### Density and mean nearest-neighbour distance of crystals that contain gold

I calculated the density and mean nearest-neighbour distance of 10 crystals that contain gold with PBE, using SIESTA, and the values are collected in the table below. The mean atomic mass I list is simply worked out from the formula of each crystal.

| crystal | structure | mean atomic mass (u) | density (g/cm³) | mean nearest-neighbour distance (Å) |
|---|---|---|---|---|
| CdAu | CsCl type | 154.7 | 13.7 | 2.90 |
| Cu5Au4Sn3 | P3m1 | 121.8 | 11.8 | 2.76 |
| AuS | rock salt | 114.5 | 10.4 | 2.63 |
| YAu | CsCl type | 142.9 | 10.3 | 3.11 |
| AgAu2Sn3 | R-3c | 143.0 | 9.9 | 2.86 |
| LuAlAu | half-Heusler | 133.0 | 9.6 | 2.82 |
| In4CuAu | I422 | 120.0 | 9.1 | 2.88 |
| Ba2Au3Sb3O8 | R32 | 84.9 | 8.4 | 2.32 |
| ZnAu2GeS4 | I-42m | 82.5 | 6.2 | 2.38 |
| K2AuAs | Cmcm | 87.5 | 4.8 | 2.97 |

The density ranges from 4.8 g/cm³ for K2AuAs up to 13.7 g/cm³ for CdAu. There is a loose tendency for crystals with a higher density to have a higher mean atomic mass too. Compare Cu5Au4Sn3 with AgAu2Sn3. The density of Cu5Au4Sn3 is 11.8 g/cm³, that of AgAu2Sn3 9.9 g/cm³, but the mean atomic mass of Cu5Au4Sn3, 121.8 u, is lower than that of AgAu2Sn3, 143.0 u. For AgAu2Sn3 the volume per atom is 23.93 Å³, against 17.15 Å³ for Cu5Au4Sn3. That is what makes AgAu2Sn3 less dense, even with its heavier atoms.